## Crystals of space group P2_1/m: lattice parameter b and mean nearest-neighbour distance

The table lists lattice parameter b and mean nearest-neighbour distance for 6 crystals of space group P2_1/m. All values were calculated with r2SCAN+SOC in the unnamed code.

| crystal | b (Å) | mean nearest-neighbour distance (Å) |
|---|---|---|
| Th2BrN2Cl | 4.09 | 2.642 |
| Pd4SiGe3 | 3.52 | 2.479 |
| YSc2N3 | 3.28 | 2.260 |
| YGa2N3 | 3.17 | 1.979 |
| HfTi2N3 | 3.07 | 2.128 |
| YAl2N3 | 3.05 | 2.020 |

For Th2BrN2Cl, the lattice parameter b is 4.09 Å. No other crystal in the table reaches this value. At the other end, YAl2N3 has the smallest lattice parameter b, 3.05 Å. In this table, a larger lattice parameter b tends to go with a larger mean nearest-neighbour distance. The tendency has exceptions. YGa2N3 and HfTi2N3 are an example of an exception. Although the lattice parameter b of YGa2N3 is larger, at 3.17 Å against 3.07 Å, its mean nearest-neighbour distance is smaller, at 1.979 Å against 2.128 Å. Of the crystals in the table, 3 contain yttrium. Their mean lattice parameter b is 3.17 Å. For the rest the mean is 3.56 Å.